### Mean nearest-neighbour distance, formation energy and band gap of crystals that contain hydrogen

This table gives calculated values of mean nearest-neighbour distance, formation energy and band gap for 9 crystals that contain hydrogen. The calculations were done with optB88-vdW in SIESTA 5.4.2. The mean atomic mass is fixed by the formula alone, so it does not depend on the calculations.

<table>
<tr><th>crystal</th><th>mean nearest-neighbour distance (Å)</th><th>formation energy (eV/atom)</th><th>band gap (eV)</th><th>mean atomic mass (u)</th></tr>
<tr><td>LiScH2F2 (R3m)</td><td>2.0733</td><td>-2.135</td><td>3.003</td><td>15</td></tr>
<tr><td>LiInH2F2 (R3m)</td><td>1.9305</td><td>-1.366</td><td>2.053</td><td>27</td></tr>
<tr><td>MgCdHF3 (Cmcm)</td><td>1.9054</td><td>-2.448</td><td>4.346</td><td>32</td></tr>
<tr><td>Li2Au3H6 (C2/m)</td><td>1.7613</td><td>0.018</td><td>0.000</td><td>56</td></tr>
<tr><td>KH2N (P4_2/ncm)</td><td>1.4945</td><td>-0.552</td><td>2.582</td><td>14</td></tr>
<tr><td>AgH2N (P4_2/ncm)</td><td>1.4232</td><td>0.103</td><td>0.000</td><td>31</td></tr>
<tr><td>NaH2N (P4_2/ncm)</td><td>1.4059</td><td>-0.517</td><td>2.442</td><td>10</td></tr>
<tr><td>H3C4S2NO (P-1)</td><td>1.3253</td><td>-0.266</td><td>0.864</td><td>13</td></tr>
<tr><td>LiH2N (P4_2/ncm)</td><td>1.3180</td><td>-0.636</td><td>3.391</td><td>6</td></tr>
</table>

There is a tendency here: the larger the band gap, the lower the formation energy. It does not hold for every pair. Not every pair follows this. The formation energy of KH2N (-0.552 eV/atom) is higher than that of LiInH2F2 (-1.366 eV/atom), even though KH2N has a larger band gap, 2.582 eV against 2.053 eV. Splitting the table in two is useful here: the 3 crystals that contain fluorine average 3.134 eV in band gap, and the others average 1.546 eV.